Outward shift of the neighbours and maximum shift of a host atom of point defects in crystals that contain gallium

All values in the table are calculated. They cover the outward shift of the neighbours and maximum shift of a host atom of 10 point defects in crystals that contain gallium and come from PBE runs in VASP 6.6.1.

| crystal | crystal structure | defect | mean outward shift of neighbours (Å) | max. shift of a host atom (Å) |
|---|---|---|---|---|
| AlGa5As3P3 | Pm | P vacancy (site 1 of 3), cell of 23 atoms | -0.21 | 0.47 |
| Ga6AsP5 | P3m1 | P vacancy (site 2 of 5), cell of 35 atoms | -0.19 | 0.25 |
| Ga4CdAs4Se | R3m | Ga-on-As antisite (site 3 of 4), cell of 30 atoms | -0.02 | 0.06 |
| Nb4GaSe8 | F-43m | Nb vacancy, cell of 25 atoms | 0.00 | 0.15 |
| AlGaSbAs | Pmm2 | Ga-on-Al antisite, cell of 32 atoms | 0.00 | 0.01 |
| Ga2In4As3P3 | Cm | As-on-Ga antisite (next to 1 As and 3 P), cell of 24 atoms | 0.09 | 0.16 |
| Ga4InSbP4 | R3m | In-on-Ga antisite (site 2 of 4), cell of 30 atoms | 0.13 | 0.14 |
| GaN | rock salt | Ga vacancy, cell of 31 atoms | 0.14 | 0.14 |
| Ga3In3Sb4P2 | C222 | In-on-P antisite (site 2 of 2), cell of 24 atoms | 0.16 | 0.27 |
| LaGa2BiO6 | R3 | Ga vacancy (site 1 of 2), cell of 29 atoms | 0.19 | 0.35 |

At the top end, the Ga vacancy in LaGa2BiO6 reaches an outward shift of the neighbours of 0.19 Å, and at the bottom end the P vacancy in AlGa5As3P3 has -0.21 Å. Across these crystals, the maximum shift of a host atom shows no clear trend with the outward shift of the neighbours. Averaged over the 5 crystals that contain arsenic, the outward shift of the neighbours is -0.07 Å. For the others it is 0.12 Å.